**Screening of crystals of space group P4/mmm that contain nitrogen by Young's modulus, elastic constant C11, elastic constant C12 and formation energy**

Here are 12 crystals of space group P4/mmm that contain nitrogen with their Young's modulus, elastic constant C11, elastic constant C12 and formation energy. Every value was computed with MACE-MPA-0, and the runs were done in MACE.

| crystal | Young's modulus (GPa) | C11 (GPa) | C12 (GPa) | formation energy (eV/atom) |
|---|---|---|---|---|
| ZrHf3N4 | 329 | 432.85 | 225 | -1.7977 |
| LuTiN2 | 388 | 428.99 | 160 | -1.7272 |
| ZrTiN2 | 322 | 417.26 | 207 | -1.6788 |
| ZrHfCN | 460 | 537.70 | 193 | -1.4425 |
| Sc2PN | 213 | 230.00 | 113 | -1.2918 |
| ZrMoN2 | 247 | 395.68 | 290 | -0.9739 |
| HfNbMo2N4 | 145 | 429.67 | 337 | -0.7941 |
| NbCrN2 | 155 | 306.49 | 263 | -0.6492 |
| Li2PbAsN | 71 | 111.42 | 58 | -0.1019 |
| MnFe3N | 258 | 319.17 | 125 | -0.1015 |
| Zn2Fe6BN | 215 | 336.19 | 119 | -0.0649 |
| Mg2Co2N | 118 | 161.88 | 39 | 0.0056 |

On the whole, the formation energy and the Young's modulus run against each other: where the formation energy is higher, the Young's modulus tends to be lower. Compare MnFe3N with Sc2PN: the formation energy is higher for MnFe3N (-0.1015 eV/atom against -1.2918 eV/atom), while the Young's modulus is higher (258 GPa against 213 GPa).

Not every crystal here is known to be makeable. Calculations of this kind can't settle that, and some exist only on paper.